# Calculated minimum optical phonon frequency and longitudinal speed of sound for crystals of space group P3m1

Each row holds one of 11 crystals of space group P3m1, with its minimum optical phonon frequency and longitudinal speed of sound as calculated by PET-OMAD-S in UPET.

\begin{tabular}{lrr}
\hline
crystal & min. optical phonon at Γ (cm⁻¹) & longitudinal speed of sound (km/s) \\
\hline
CdHg5Te3S3 & 14.49 & 2.94 \\
CdHg3TeS3 & 17.02 & 3.11 \\
Mg2Cd4Te3Se3 & 19.15 & 3.44 \\
ScAl2In3N6 & 50.75 & 6.54 \\
InAgAu2 & 51.51 & 3.16 \\
GaInAsP3 & 58.30 & 4.59 \\
Al3SbP2 & 60.06 & 5.95 \\
AlGa4InN6 & 61.26 & 7.01 \\
VSi3C4 & 76.39 & 10.21 \\
HfTiWN3 & 101.94 & 5.84 \\
TiWC & 176.97 & 5.78 \\
\hline
\end{tabular}

The longitudinal speed of sound ranges from 2.94 km/s for CdHg5Te3S3 to 10.21 km/s for VSi3C4. As a rule, though not without exceptions, the longitudinal speed of sound is higher where the minimum optical phonon frequency is higher. TiWC and ScAl2In3N6 run against this tendency: TiWC has the higher minimum optical phonon frequency (176.97 cm⁻¹ against 50.75 cm⁻¹), yet its longitudinal speed of sound is lower (5.78 km/s against 6.54 km/s). One more exception comes from HfTiWN3 and AlGa4InN6. Although HfTiWN3 has the higher minimum optical phonon frequency, 101.94 cm⁻¹ compared with 61.26 cm⁻¹, its longitudinal speed of sound of 5.84 km/s is lower than the 7.01 km/s of AlGa4InN6.